This entry collects shear modulus and mean nearest-neighbour distance for 7 crystals of space group R-3m that contain oxygen. None of the values is measured: I calculated all of them in LAMMPS 22 Jul 2025 with rigid-ion Morse.

<table>
<tr><th>crystal</th><th>shear modulus (GPa)</th><th>mean nearest-neighbour distance (Å)</th></tr>
<tr><td>ZnNi3O4</td><td>115.4</td><td>2.092</td></tr>
<tr><td>Mg4ZnO5</td><td>103.0</td><td>2.111</td></tr>
<tr><td>Mg4MnO5</td><td>94.9</td><td>2.134</td></tr>
<tr><td>MgZn3Ge2O8</td><td>89.7</td><td>1.836</td></tr>
<tr><td>Ti2MnNi3O8</td><td>76.8</td><td>1.889</td></tr>
<tr><td>Mg2Sc3AlO8</td><td>72.6</td><td>2.001</td></tr>
<tr><td>TiSiO4</td><td>35.1</td><td>1.675</td></tr>
</table>

Where one crystal has a larger mean nearest-neighbour distance than another, its shear modulus is usually higher too. Mg4MnO5 has a larger mean nearest-neighbour distance than ZnNi3O4 (2.134 Å against 2.092 Å), yet its shear modulus is lower: 94.9 GPa against 115.4 GPa. I find the largest mean nearest-neighbour distance for Mg4MnO5 and the smallest for TiSiO4, at 2.134 Å and 1.675 Å respectively.